# Density and volume per atom of crystals with the rock-salt structure from calculation

The table lists the density and volume per atom of 11 crystals with the rock-salt structure, calculated with PBE+SOC in VASP.

```
crystal  density (g/cm³)  volume per atom (Å³)
MnSi                4.85                  14.2
NiSb                8.20                  18.3
PbTe                7.86                  35.4
GdN                 9.18                  15.5
TiTe                6.45                  22.6
TaC                14.25                  11.2
KBr                 2.62                  37.6
NbAs                7.59                  18.4
MgSe                4.10                  20.9
KI                  3.00                  46.0
CsI                 3.56                  60.6
```

- Values of the density lie between 2.62 g/cm³, for KBr, and 14.25 g/cm³, for TaC.
- Where the volume per atom is larger, the density is usually lower.
- Compared with MnSi, PbTe has a larger volume per atom (35.4 Å³ against 14.2 Å³) but a higher density (7.86 g/cm³ against 4.85 g/cm³), contrary to the trend.
- Heavier atoms make PbTe the denser of the two. With a mean atomic mass of 167 u against 42 u for MnSi, it is denser despite the larger volume per atom.